# A table of electron affinity and ionisation energy for films with (110) faces

The table below lists the electron affinity and ionisation energy of 8 films with (110) faces, all calculated with LDA in CP2K. The structures themselves come from an earlier relaxation with PBEsol, not from the method used for the properties.

| crystal | crystal structure | film | electron affinity (eV) | ionisation energy (eV) |
|---|---|---|---|---|
| InB3P4C8(110) | – | 11 Å, In at the surface | 4.7 | 4.8 |
| CdF2(110) | fluorite | 3.8 Å | 5.2 | 8.3 |
| ZnS(110) | zinc blende | 9.5 Å | 3.7 | 6.1 |
| GaP(110) | zinc blende | 9.6 Å | 4.6 | 5.4 |
| Sc2InN3(110) | I4/mmm | 6.8 Å | 3.2 | 4.5 |
| YScN2(110) | P4/mmm | 7.0 Å | 3.5 | 3.5 |
| Pb2TeSe(110) | Pmc2_1 | 9.6 Å | 4.4 | 4.8 |
| In2Ge2O7(110) | C2/m | 5.2 Å | 6.2 | 7.7 |

Of all the crystals in the table, CdF2(110) has the highest ionisation energy, at 8.3 eV, and YScN2(110) the lowest ionisation energy, at 3.5 eV. Crystals with a higher ionisation energy tend to have a larger electron affinity as well, although the trend is not strict. ZnS(110) and InB3P4C8(110) are an example that does not fit. Although the ionisation energy of ZnS(110) is higher (6.1 eV, versus 4.8 eV for InB3P4C8(110)), its electron affinity is smaller (3.7 eV, versus 4.7 eV).